Computed formation energy, volume per atom and density of crystals of space group Pn-3m

The following 10 crystals of space group Pn-3m were calculated with PET-OMAD-S. The program was UPET. The table shows their formation energy, volume per atom and density.

```
crystal   formation energy (eV/atom)  volume per atom (Å³)  density (g/cm³)
Na3LiTe2                      −0.899                  29.7            3.083
Ga3CdPt2                      −0.420                  18.4           10.691
GaCd3Pt2                      −0.232                  20.4           10.833
Ag2S                           0.037                  25.3            5.415
Zn3As2                         0.061                  20.0            5.756
Cd3As2                         0.116                  25.5            6.350
Cd3Sb2                         0.149                  30.0            6.423
Cd3P2                          0.152                  23.2            5.719
GeC2N4                         0.208                  23.2            1.561
Hg3As2                         0.296                  26.5            9.434
```

Of all entries, Cd3Sb2 has the largest volume per atom (30.0 Å³). At the other end stands Ga3CdPt2, with 18.4 Å³. For these crystals, the formation energy and the volume per atom appear to be unrelated. The series Cd3P2 23.2 Å³, Cd3As2 25.5 Å³, Cd3Sb2 30.0 Å³ follows one group downwards. At each step the volume per atom becomes larger.